The table below lists the bulk modulus and volume per atom of 11 crystals of four elements, calculated with SevenNet-l3i5+D3(BJ) in SevenNet. Unlike the other columns, the mean atomic mass is taken from the formula rather than from the calculations.

```json
[
  {"crystal": "Sc8AlGaN10", "structure": "R-3m", "mean atomic mass (u)": 30, "bulk modulus (GPa)": 210.5, "volume per atom (Å³)": 10.75},
  {"crystal": "LaAlCu2O4", "structure": "C2/m", "mean atomic mass (u)": 45, "bulk modulus (GPa)": 118.2, "volume per atom (Å³)": 13.60},
  {"crystal": "ScGaInN3", "structure": "Pc", "mean atomic mass (u)": 45, "bulk modulus (GPa)": 148.9, "volume per atom (Å³)": 13.80},
  {"crystal": "TaBi2AsO8", "structure": "P2/c", "mean atomic mass (u)": 67, "bulk modulus (GPa)": 119.5, "volume per atom (Å³)": 15.09},
  {"crystal": "YGaIn4N6", "structure": "P3", "mean atomic mass (u)": 58, "bulk modulus (GPa)": 133.9, "volume per atom (Å³)": 15.27},
  {"crystal": "WMoSe2S2", "structure": "P-6m2", "mean atomic mass (u)": 84, "bulk modulus (GPa)": 57.8, "volume per atom (Å³)": 18.53},
  {"crystal": "WMo3Te2Se6", "structure": "Pm", "mean atomic mass (u)": 100, "bulk modulus (GPa)": 48.5, "volume per atom (Å³)": 21.12},
  {"crystal": "Al5SbAs2P2", "structure": "Imm2", "mean atomic mass (u)": 47, "bulk modulus (GPa)": 72.2, "volume per atom (Å³)": 22.86},
  {"crystal": "Ge3SnSe4S4", "structure": "P1", "mean atomic mass (u)": 65, "bulk modulus (GPa)": 17.6, "volume per atom (Å³)": 25.65},
  {"crystal": "Cd3Hg3Se5S", "structure": "P3m1", "mean atomic mass (u)": 114, "bulk modulus (GPa)": 50.2, "volume per atom (Å³)": 28.61},
  {"crystal": "YTaBr7F", "structure": "P1", "mean atomic mass (u)": 85, "bulk modulus (GPa)": 12.2, "volume per atom (Å³)": 31.48}
]
```

The lowest bulk modulus is obtained for YTaBr7F (12.2 GPa) and the highest bulk modulus for Sc8AlGaN10 (210.5 GPa). Where a crystal has a larger volume per atom than another, its bulk modulus is in most cases lower. A counterexample is given by YGaIn4N6 and LaAlCu2O4. Although YGaIn4N6 has the larger volume per atom (15.27 Å³ against 13.60 Å³), a higher bulk modulus is obtained for it (133.9 GPa against 118.2 GPa). Of the crystals listed, 3 contain gallium. Their mean bulk modulus is 164.4 GPa, against 62.0 GPa for the remainder.